Properties of crystals of space group P3m1 that contain carbon: lattice parameters a

This table contains lattice parameters a of 7 crystals of space group P3m1 that contain carbon, computed at the rVV10 level with the unnamed plane-wave code. The mean atomic mass is derived from the chemical formula rather than from the calculations.

| crystal | a (Å) | mean atomic mass (u) |
|---|---|---|
| AlBSeC | 2.878 | 32.2 |
| Ge5C7 | 2.980 | 37.3 |
| Si3Sn4C9 | 2.991 | 41.7 |
| SiGe3C2 | 3.146 | 45.0 |
| HfSiSnC | 3.250 | 84.3 |
| Si2Te5SeC | 4.004 | 87.2 |
| GeSnPb3C3 | 3.941 | 106.1 |

Crystals with a larger lattice parameter a mostly have a higher mean atomic mass as well. One exception is given by Si2Te5SeC and GeSnPb3C3, with values of lattice parameter a of 4.004 Å and 3.941 Å and values of mean atomic mass of 87.2 u and 106.1 u. Here the crystal with the larger lattice parameter a, Si2Te5SeC, has the lower mean atomic mass. Calculations of this kind leave open whether all of these crystals can be made, and some of them exist only on paper.